Calculations with r2SCAN in VASP give the work function and density of states near the Fermi level of 17 films with (10-10) faces. The table collects the results. The geometries were not relaxed with the same method. They had been relaxed with PBE in advance.

```
crystal         crystal structure                     film  work function (eV)  DOS within 0.2 eV of the Fermi level (states/eV per atom)
NiSb(10-10)             NiAs type                    6.9 Å                4.79                                                      0.888
PtSb(10-10)                     –  11 Å, Sb at the surface                4.63                                                      0.429
NbReSi(10-10)               P-62m                   11.9 Å                4.53                                                      0.449
Ta2NbN3(10-10)              P-62c                    4.5 Å                4.44                                                      0.708
AuPdSn2(10-10)                  –  15 Å, Sn at the surface                4.38                                                      0.422
TaW2(10-10)             CdI2 type                    7.9 Å                4.29                                                      0.912
TiVC2(10-10)                 R-3m                    5.2 Å                4.13                                                      0.518
Al5Mo(10-10)               P6_322                   12.8 Å                4.09                                                      0.319
Ti3CN2(10-10)               P-3m1                    7.9 Å                3.98                                                      0.405
Hf(10-10)                     hcp                   16.6 Å                3.90                                                      1.020
V2AlC(10-10)             P6_3/mmc                   10.1 Å                3.90                                                      0.730
Zr2AlN(10-10)            P6_3/mmc                   14.1 Å                3.84                                                      0.587
HfTiC2(10-10)                R-3m                    4.6 Å                3.66                                                      0.777
YRe2(10-10)              P6_3/mmc                    4.7 Å                3.09                                                      0.839
HfTa2O6(10-10)              P-3m1                   12.6 Å                3.05                                                      0.355
Ti2CN(10-10)                P-3m1                    7.8 Å                2.92                                                      0.594
K(10-10)                 P6_3/mmc                    4.1 Å                2.32                                                      0.791
```

At the top of the range lies NiSb(10-10), with a work function of 4.79 eV. At the bottom lies K(10-10), with 2.32 eV. Knowing the density of states near the Fermi level of a crystal in this table does not tell us much about its work function.